Calculated work function, mean nearest-neighbour distance and surface energy of films with (111) faces

The table lists the work function, mean nearest-neighbour distance and surface energy of 10 films with (111) faces, calculated with r2SCAN in the unnamed code.

| crystal | crystal structure | film | work function (eV) | mean nearest-neighbour distance (Å) | surface energy (J/m²) |
|---|---|---|---|---|---|
| Cu(111) | fcc | 10.3 Å | 4.89 | 2.515 | 1.59 |
| Ti3Au(111) | Cu3Au type | 11.6 Å | 4.34 | 2.839 | 1.97 |
| Rb2SbCl6(111) | Fm-3m | 11.7 Å | 5.28 | 2.738 | 0.08 |
| TaCo3(111) | Cu3Au type | 10.4 Å | 5.01 | 2.495 | 3.09 |
| CoSi2(111) | fluorite | 6.2 Å | 5.29 | 2.274 | 1.61 |
| NaPb3(111) | Cu3Au type | 14.0 Å | 3.65 | 3.366 | 0.34 |
| TiGa3(111) | Cu3Au type | 9.1 Å | 4.33 | 2.704 | 0.49 |
| In8Ag3Au(111) | Pm-3m | 7.6 Å | 4.01 | 2.825 | 0.58 |
| Ac3La(111) | Cu3Au type | 15.7 Å | 3.01 | 3.803 | 0.63 |
| LiAl3(111) | Cu3Au type | 11.6 Å | 4.00 | 2.806 | 0.84 |

Where the mean nearest-neighbour distance is larger, the work function is mostly smaller. Ti3Au(111) and LiAl3(111) depart from this. Ti3Au(111) has the larger mean nearest-neighbour distance (2.839 Å against 2.806 Å), yet its work function is larger (4.34 eV against 4.00 eV). No crystal in the table exceeds the mean nearest-neighbour distance of Ac3La(111), which is 3.803 Å. None falls below that of CoSi2(111), which is 2.274 Å.